### Density of states near the Fermi level, formation energy, mean nearest-neighbour distance and band gap of crystals of three elements

The table below lists the density of states near the Fermi level, formation energy, mean nearest-neighbour distance and band gap of 11 crystals of three elements, all calculated with LAK in VASP 6.6.1.

| crystal | DOS within 0.2 eV of the Fermi level (states/eV per atom) | formation energy (eV/atom) | mean nearest-neighbour distance (Å) | band gap (eV) |
|---|---|---|---|---|
| HfTi4N5 (I4/m) | 0.4 | -1.8093 | 2.134 | 0.000 |
| TiGa3N4 (Pm-3m) | 0.3 | -0.4553 | 2.145 | 0.000 |
| TaMo3N4 (P-3m1) | 0.4 | -0.5414 | 2.187 | 0.000 |
| ZrMoN2 (P6_3/mmc) | 0.2 | -0.9270 | 2.215 | 0.000 |
| Ru4AsP (P4mm) | 0.9 | -0.1753 | 2.314 | 0.000 |
| PdPtSi2 (Pmc2_1) | 0.3 | -0.4601 | 2.441 | 0.000 |
| Al3RhRu2 (P-3m1) | 0.4 | -0.9174 | 2.598 | 0.000 |
| ZrTiSi2 (P2/m) | 0.5 | -0.4441 | 2.624 | 0.000 |
| Ti2SiGe (C2/m) | 0.5 | -0.3970 | 2.629 | 0.000 |
| NbPtMo2 (P4/mmm) | 1.0 | -0.1657 | 2.770 | 0.000 |
| SrAl2In2 (Imm2) | 0.2 | -0.2477 | 2.913 | 0.000 |

The formation energy ranges from -1.8093 eV/atom for HfTi4N5 up to -0.1657 eV/atom for NbPtMo2. Broadly speaking, the crystals with a higher formation energy are also those with a larger mean nearest-neighbour distance, though the link is a tendency rather than a rule. One exception is TiGa3N4 compared with Al3RhRu2. Its formation energy of -0.4553 eV/atom exceeds the -0.9174 eV/atom of Al3RhRu2, while its mean nearest-neighbour distance of 2.145 Å is smaller than the 2.598 Å of Al3RhRu2. The same kind of reversal occurs for Ru4AsP relative to ZrTiSi2. Here Ru4AsP is the crystal with the higher formation energy, -0.1753 eV/atom as opposed to -0.4441 eV/atom, while its mean nearest-neighbour distance turns out to be smaller than that of ZrTiSi2 (2.314 Å against 2.624 Å). Taking the 4 crystals that contain nitrogen as one group, we find a mean formation energy of -0.9333 eV/atom, and for all other crystals -0.4010 eV/atom.